## Calculated density of states near the Fermi level and Fermi velocity for crystals that contain niobium

We calculated the density of states near the Fermi level and Fermi velocity of 8 crystals that contain niobium with revPBE, using GPAW 26.7.0, and the results are collected in the table. Before these calculations, the structures had been relaxed with a different method, PBEsol. Unlike the other columns, the mean atomic mass needs no calculation beyond the chemical formula.

| crystal | structure | DOS within 0.2 eV of the Fermi level (states/eV per atom) | mean Fermi velocity (×10⁵ m/s) | mean atomic mass (u) |
|---|---|---|---|---|
| NbN | wurtzite | 0.3 | 3.310 | 53 |
| TiNbRu2 | P4/mmm | 0.8 | 3.523 | 86 |
| ScNbO2 | R-3m | 0.4 | 5.703 | 42 |
| LuNbO2 | R-3m | 0.4 | 5.964 | 75 |
| NbN | rock salt | 0.5 | 8.534 | 53 |
| NbCu | R-3m | 0.9 | 5.360 | 78 |
| Nb2CuRu | I4/mmm | 0.8 | 4.489 | 88 |
| TaNb2Re | P2/m | 0.7 | 5.718 | 138 |

Of all the crystals listed, NbCu has the highest density of states near the Fermi level (0.9 states/eV per atom) and NbN (wurtzite) the lowest (0.3 states/eV per atom). If we compare the density of states near the Fermi level with the mean atomic mass, we find that the two rise together for the most part. One exception is NbCu compared with TaNb2Re. Although the density of states near the Fermi level of NbCu is higher, at 0.9 states/eV per atom against 0.7 states/eV per atom, its mean atomic mass of 78 u is lower than the 138 u of TaNb2Re.